Values of distance to the site's neighbours and change in volume per atom are given for 9 indium-doped crystals that contain sulfur. They were obtained from PBEsol calculations run in VASP 6.6.1.

\begin{tabular}{lrrrr}
\hline
crystal & crystal structure & defect & mean distance to neighbours (Å) & change in volume (\%) \\
\hline
Mg3ZnS4 & P-6m2 & In-doped, cell of 32 atoms & 2.6633 & 2.5 \\
Mg3SeS2 & P3m1 & In-doped, cell of 24 atoms & 2.6741 & 2.4 \\
ZnS & zinc blende & In-doped, cell of 32 atoms & 2.5978 & 2.9 \\
Zn6SeS5 & P3m1 & In-doped, cell of 36 atoms & 2.6281 & 2.7 \\
Pb3TeSeS & P3m1 & In-doped, cell of 24 atoms & 2.9623 & -1.1 \\
Cd3TeSeS & P3m1 & In-doped, cell of 36 atoms & 2.7029 & 0.9 \\
Cd5Se4S & R3m & In-doped, cell of 30 atoms & 2.6558 & 1.2 \\
CdPbS2 & R-3m & In-doped, cell of 28 atoms & 2.8410 & -1.1 \\
Zn3Al2S6 & R3 & In-doped, cell of 33 atoms & 2.6116 & 3.1 \\
\hline
\end{tabular}

The distance to the site's neighbours ranges from 2.5978 Å for In-doped ZnS to 2.9623 Å for In-doped Pb3TeSeS. A larger change in volume per atom mostly goes with a smaller distance to the site's neighbours in these crystals. Counter to this, In-doped Mg3ZnS4 combines a larger change in volume per atom than In-doped Cd5Se4S (2.5 % against 1.2 %) with a larger distance to the site's neighbours (2.6633 Å against 2.6558 Å). For the 4 members that contain zinc, the mean distance to the site's neighbours is 2.6252 Å. For all other members it is 2.7672 Å.